For 17 point defects in crystals that contain silicon, we calculated change in volume per atom and distance to the site's neighbours with PET-OMat-S in UPET. The results are in the table.

| crystal | crystal structure | defect | change in volume (%) | mean distance to neighbours (Å) |
|---|---|---|---|---|
| Ti7Nb3Si6 | P-62m | Zr-doped, cell of 32 atoms | 1.022 | 3.0583 |
| Mg4SiGe | R-3m | 6.25% Li, +1.6% biaxial strain in the (0001) plane | -0.243 | 2.7915 |
| Pt4SiGe3 | Pm | 6.25% Ag | 0.924 | 2.7806 |
| SiGe3 | C2/m | 4.17% Bi | 2.620 | 2.7269 |
| PdPt2IrSi4 | Pm | 12.5% Al | 0.726 | 2.6447 |
| SiSn | R-3m | 7.14% Al | -1.923 | 2.5760 |
| SiGe3Sn4 | P3m1 | Ga-doped, cell of 32 atoms | -1.503 | 2.5207 |
| CoSi | CsCl type | 3.12% Zn | 0.789 | 2.5101 |
| Li2Si2O5 | Ccc2 | 25% Cd | 6.602 | 2.4703 |
| Ba2SiO4 | Pnma | La-doped, cell of 28 atoms | 0.029 | 2.3582 |
| Si5Ge2C3 | I-4m2 | 10% In | 3.300 | 2.2534 |
| ZrBeSi | P6_3/mmc | Ge-doped, cell of 24 atoms | 0.537 | 2.1802 |
| WSiC2 | P3m1 | Mo-doped, cell of 32 atoms | -0.139 | 2.0401 |
| ZrHfSi2O8 | I-4m2 | In-doped, cell of 36 atoms | 4.535 | 1.9749 |
| MgZnSi2O6 | R3 | 25% V | 3.842 | 1.9429 |
| Si8GeC7 | Pm | 14.3% N | -1.148 | 1.9278 |
| Si3GeSn2N8 | Imm2 | B-doped, cell of 28 atoms | 0.802 | 1.8721 |

Across the table, the distance to the site's neighbours ranges from 1.8721 Å for B-doped Si3GeSn2N8 to 3.0583 Å for Zr-doped Ti7Nb3Si6. The distance to the site's neighbours and the change in volume per atom show no clear relation in this table. The distance to the site's neighbours of MgZnSi2O6 with 25% V is 1.9429 Å, close to the 1.9278 Å of Si8GeC7 with 14.3% N. Yet the change in volume per atom is 3.842 % for MgZnSi2O6 with 25% V and -1.148 % for Si8GeC7 with 14.3% N.